## Crystals that contain lithium and their calculated formation energy, density and volume per atom

For 17 crystals that contain lithium, the table gives the formation energy, density and volume per atom. These are calculated values, obtained with PET-OMat-S in UPET. Note the difference in origin: the mean atomic mass follows from the formula, while the other values were calculated.

| crystal | formation energy (eV/atom) | density (g/cm³) | volume per atom (Å³) | mean atomic mass (u) |
|---|---|---|---|---|
| LiInB2C2 (P-3m1) | 0.0094 | 4.6 | 10.1 | 27.9 |
| LiB (P6_3/mmc) | −0.1598 | 1.4 | 10.9 | 8.9 |
| Li3Be4AgP4 (I4mm) | −0.4705 | 3.0 | 13.4 | 24.1 |
| LiPdSi2 (Cmcm) | −0.3199 | 4.4 | 15.9 | 42.4 |
| LiTiS2 (P-3m1) | −1.4406 | 3.1 | 15.9 | 29.7 |
| LiAl3 (P6_3/mmc) | −0.0737 | 2.2 | 16.3 | 22.0 |
| Li4PCl (R-3m) | −1.0261 | 1.4 | 18.4 | 15.7 |
| Li2CrGeS6 (R3) | −0.4692 | 3.0 | 18.4 | 33.1 |
| Li4InAuSn2 (R-3m) | −0.3883 | 6.5 | 18.4 | 72.1 |
| NaLi7Se4 (P-43m) | −1.2230 | 2.8 | 19.2 | 32.3 |
| LiGa2CuS4 (Ama2) | −0.7540 | 3.6 | 19.6 | 42.3 |
| Li2TaSbS6 (R3) | −0.6510 | 4.2 | 19.9 | 50.9 |
| LiPS3 (C2/m) | −0.5881 | 2.0 | 21.8 | 26.8 |
| LiSbSe2 (I4_1/amd) | −0.6238 | 5.1 | 23.3 | 71.7 |
| Sr4LiGaAs4 (Cm) | −0.9849 | 4.3 | 28.4 | 72.7 |
| CaLiAlSb2 (Pmmm) | −0.1128 | 3.1 | 33.6 | 63.5 |
| Cs2LiSbI4Br2 (Pm) | −1.2020 | 3.9 | 45.4 | 106.2 |

Crystals with a higher mean atomic mass mostly have a larger volume per atom as well. LiPdSi2 and LiPS3 go against this. Although LiPdSi2 has the higher mean atomic mass of the two (42.4 u and 26.8 u), its volume per atom of 15.9 Å³ is smaller than the 21.8 Å³ of LiPS3. Compare also LiInB2C2 with Li4PCl: with 27.9 u against 15.7 u, the mean atomic mass of LiInB2C2 is higher, and still the volume per atom of LiInB2C2 is smaller, at 10.1 Å³ against 18.4 Å³ for Li4PCl. The volume per atom is largest for Cs2LiSbI4Br2, at 45.4 Å³, and smallest for LiInB2C2, at 10.1 Å³. Averaged over the 4 crystals that contain antimony, the volume per atom is 30.6 Å³, compared with 17.4 Å³ for the remaining crystals.

Calculations of this kind do not tell us whether all of these crystals can actually be made. Some of them exist only on paper.